The band gap and density shown below were computed for 10 crystals with the half-Heusler structure that contain bismuth using r2SCAN in GPAW. The mean atomic mass listed in the table follows from the formula alone and was not computed.

| crystal | mean atomic mass (u) | band gap (eV) | density (g/cm³) |
|---|---|---|---|
| LuPtBi | 193.0 | 0.00 | 13.229 |
| InAuBi | 173.6 | 0.00 | 10.815 |
| YPtBi | 164.3 | 0.00 | 10.877 |
| LuPdBi | 163.5 | 0.00 | 11.272 |
| TaFeBi | 148.6 | 1.17 | 13.401 |
| LuNiBi | 147.5 | 0.21 | 11.470 |
| YPdBi | 134.8 | 0.21 | 8.979 |
| YNiBi | 118.9 | 0.31 | 8.838 |
| MgCuBi | 98.9 | 0.00 | 7.657 |
| MgNiBi | 97.3 | 0.00 | 8.141 |

The highest density in the table belongs to TaFeBi (13.401 g/cm³), and the lowest to MgCuBi (7.657 g/cm³). In most cases, a crystal with a higher density than another also has a higher mean atomic mass. An example of an exception is provided by TaFeBi and InAuBi. The density is higher for TaFeBi (13.401 g/cm³) than for InAuBi (10.815 g/cm³), but the mean atomic mass is lower for TaFeBi, at 148.6 u against 173.6 u. The lower density of InAuBi follows from the space its atoms occupy. Its volume per atom is 26.7 Å³, compared with 18.4 Å³ for TaFeBi, and this outweighs the heavier atoms, because density is mean atomic mass over volume per atom. Although the density of LuPtBi (13.229 g/cm³) is close to that of TaFeBi (13.401 g/cm³), the mean atomic mass is quite different: 193.0 u for LuPtBi against 148.6 u for TaFeBi.